We calculated the minimum direct gap, ionisation energy and mean nearest-neighbour distance of 10 films with (010) faces with r2SCAN+D3(BJ)-ATM, running the calculations in the unnamed code. The table gathers the results.

```
crystal         crystal structure    film  minimum direct gap (eV)  ionisation energy (eV)  mean nearest-neighbour distance (Å)
SiGeO4(010)                P2_1/c   6.6 Å                     3.85                     8.9                               1.7520
AlGa4InN6(010)                 Cm   4.9 Å                     1.60                     5.9                               1.8721
NbGaO4(010)                  P2/c  16.7 Å                     3.36                     7.7                               1.8942
Ga2O3(010)                   Pbcn  10.0 Å                     1.62                     6.9                               1.9052
Ta2O5(010)                   Cmmm   6.5 Å                     3.49                     5.9                               1.9219
Sc2TaNbO8(010)               Cmmm   3.5 Å                     2.77                     6.7                               2.0049
BaZnF4(010)                Cmc2_1  14.6 Å                     5.44                     7.6                               2.0960
Mg3Cd2O5(010)                Immm   4.4 Å                     2.25                     5.2                               2.1408
Ag2S3(010)                   Fdd2  12.3 Å                     1.68                     5.5                               2.2314
Nb2Se3(010)                P2_1/m   3.4 Å                     0.18                     4.8                               2.5162
```

There is a tendency here, though not a strict law. A larger mean nearest-neighbour distance generally goes with a lower ionisation energy. The trend breaks for BaZnF4(010) and AlGa4InN6(010): BaZnF4(010) has a larger mean nearest-neighbour distance (2.0960 Å, against 1.8721 Å for AlGa4InN6(010)), but the ionisation energy of BaZnF4(010) is higher, at 7.6 eV against 5.9 eV. For mean nearest-neighbour distance, the table runs from 1.7520 Å for SiGeO4(010) up to 2.5162 Å for Nb2Se3(010).